# Films that contain lanthanum: ionisation energy, minimum direct gap and electron affinity

The table below lists the ionisation energy, minimum direct gap and electron affinity of 12 films that contain lanthanum, all calculated with PBE in SIESTA.

```
crystal           crystal structure                    film  ionisation energy (eV)  minimum direct gap (eV)  electron affinity (eV)
Li3LaSbP(11-20)                P3m1                   8.9 Å                     3.6                      0.8                    2.78
LaCuO2(11-20)                  R-3m                   7.6 Å                     3.6                      2.4                    1.28
LaYO3(11-20)                   P3m1                   5.7 Å                     3.6                      3.1                    0.61
La3LuO6(11-20)                 P3m1                   7.7 Å                     3.8                      3.2                    0.63
LaLuO3(11-20)                  P3m1                   7.5 Å                     3.9                      3.4                    0.74
LaLu2YO6(11-20)                   –   8 Å, Y at the surface                     4.1                      3.0                    1.33
Ba2LaNbO6(010)                 C2/m                   6.1 Å                     4.3                      2.8                    1.62
LaLu2ScO6(11-20)                  –  8 Å, Sc at the surface                     4.6                      2.9                    1.90
LaInCu2O4(11-20)                  –  8 Å, In at the surface                     5.1                      1.3                    3.79
La2ScInO6(010)               P2_1/c                  11.5 Å                     5.3                      2.7                    2.63
LaSeBr(010)                    Pnma                   4.5 Å                     6.0                      2.8                    3.23
LaNbSi2O8(100)                I-4m2                   6.9 Å                     7.2                      2.5                    4.72
```

Broadly, the crystals with a higher ionisation energy are the ones with a larger electron affinity, though there are exceptions. LaLu2YO6(11-20) and Li3LaSbP(11-20) go against it. The ionisation energy of LaLu2YO6(11-20) is higher than that of Li3LaSbP(11-20) (4.1 eV and 3.6 eV), but the electron affinity of LaLu2YO6(11-20) is smaller: 1.33 eV compared with 2.78 eV.